### Calculated band gaps of crystals of space group I4/mcm that contain oxygen

For 9 crystals of space group I4/mcm that contain oxygen we calculated the band gaps with WC, using SIESTA. The results are collected in the table below. The structures were not relaxed in this step but had already been optimised with PBEsol. Mean atomic masses were computed from the chemical formulae and do not depend on the calculations. It is well established that WC tends to underestimate band gaps relative to measurement.

| crystal | band gap (eV) | mean atomic mass (u) |
|---|---|---|
| ZrPb3O5 | 1.48 | 88.1 |
| GePb3O5 | 1.63 | 86.0 |
| VPb3O5 | 0.00 | 83.6 |
| TiPb3O5 | 1.60 | 83.3 |
| RuPbO3 | 0.00 | 71.3 |
| SrRuO3 | 0.00 | 47.3 |
| LaScO3 | 3.23 | 46.4 |
| SrZrO3 | 3.62 | 45.4 |
| CaRuO3 | 0.00 | 37.8 |

The mean atomic mass of SrRuO3 (47.3 u) is close to that of LaScO3 (46.4 u), whereas their band gaps differ appreciably (0.00 eV and 3.23 eV). Within this set, the band gap does not vary with the mean atomic mass in any systematic way. Of the crystals in the table, 3 contain ruthenium. Their mean band gap is 0.00 eV, whereas the remaining crystals average 1.93 eV.